# Calculated band gap and formation energy for crystals that contain magnesium

The table gives band gap and formation energy of 12 crystals that contain magnesium. These are calculated values, obtained with PBEsol in VASP. Unlike the other columns, mean atomic mass is not a calculated value. It is set by the formula.

```
crystal,band gap (eV),mean atomic mass (u),formation energy (eV/atom)
Mg2CdWTe6 (Pmmn),0.0,111,-0.0800
MgCo3O4 (C2/m),0.0,33,-1.1559
Mg2TaO3 (P-3m1),0.0,46,-2.3712
Mg6SbAsP2 (C2/m),0.0,40,-0.4012
Sr4MgCr3O10 (I-4m2),0.0,38,-2.3762
MgCuO2 (I4_1/amd),0.0,30,-1.6621
Mg3Cd3P4 (P-42m),0.4,53,-0.1595
MgZrTlIr (F-43m),0.7,128,-0.2937
MgZn4CdTe6 (C2),1.2,97,-0.4576
MgAg2C2O6 (R-3),1.3,33,-1.3624
Mg5Zn3Se7S (R3m),1.6,56,-1.0216
MgTe (wurtzite),2.4,76,-0.8231
```

Crystals with a higher formation energy mostly have a higher mean atomic mass as well. Compare MgCo3O4 and Mg2TaO3. Formation energy: -1.1559 eV/atom and -2.3712 eV/atom. Mean atomic mass: 33 u and 46 u. So MgCo3O4 has the higher formation energy but the lower mean atomic mass. Mg6SbAsP2 and Mg5Zn3Se7S are another exception. Mg6SbAsP2 has the higher formation energy (-0.4012 eV/atom against -1.0216 eV/atom), but its mean atomic mass is lower (40 u against 56 u). The 5 crystals that contain oxygen have a mean formation energy of -1.7856 eV/atom. The others average -0.4624 eV/atom. Mg2CdWTe6 has the highest formation energy in the table, at -0.0800 eV/atom. Sr4MgCr3O10 has the lowest, at -2.3762 eV/atom.